Table of outward shift of the neighbours, maximum shift of a host atom and gap between filled and empty levels for tin vacancies in crystals that contain sulfur

The table below gives the outward shift of the neighbours, maximum shift of a host atom and gap between filled and empty levels of 8 tin vacancies in crystals that contain sulfur, calculated with r2SCAN in the unnamed code.

| crystal | crystal structure | defect | mean outward shift of neighbours (Å) | max. shift of a host atom (Å) | gap between filled and empty levels (eV) |
|---|---|---|---|---|---|
| TiSn3SeS7 | – | Sn vacancy (next to 5 S and 1 Se), sheet, cell of 35 atoms | -0.028 | 1.16 | 0.5 |
| ZrPtSn2Se4S4 | – | Sn vacancy, sheet, cell of 35 atoms | -0.158 | 1.14 | 0.7 |
| SrSnS3 | Pnma | Sn vacancy, cell of 39 atoms | 0.222 | 1.09 | 0.7 |
| SnPS3 | Pc | Sn vacancy (9-fold site), cell of 39 atoms | 0.044 | 1.04 | 1.0 |
| TiSnS4 | Imma | Sn vacancy, cell of 35 atoms | 0.316 | 0.85 | 0.3 |
| Sn3Te2S | P-3m1 | Sn vacancy (next to 3 S and 3 Te), cell of 23 atoms | 0.157 | 0.39 | 0.0 |
| Sn3Pb3Se5S | P3m1 | Sn vacancy (site 2 of 3), cell of 35 atoms | 0.168 | 0.33 | 0.0 |
| Mg2SnS3 | Immm | Sn vacancy, cell of 29 atoms | 0.037 | 0.19 | 0.3 |

Crystals with a larger gap between filled and empty levels tend, on the whole, to have a larger maximum shift of a host atom as well. An exception can be seen in the Sn vacancy in SnPS3, whose gap between filled and empty levels (1.0 eV) is larger than that of the Sn vacancy in TiSn3SeS7 (0.5 eV), while its maximum shift of a host atom (1.04 Å) is smaller than that of the Sn vacancy in TiSn3SeS7 (1.16 Å).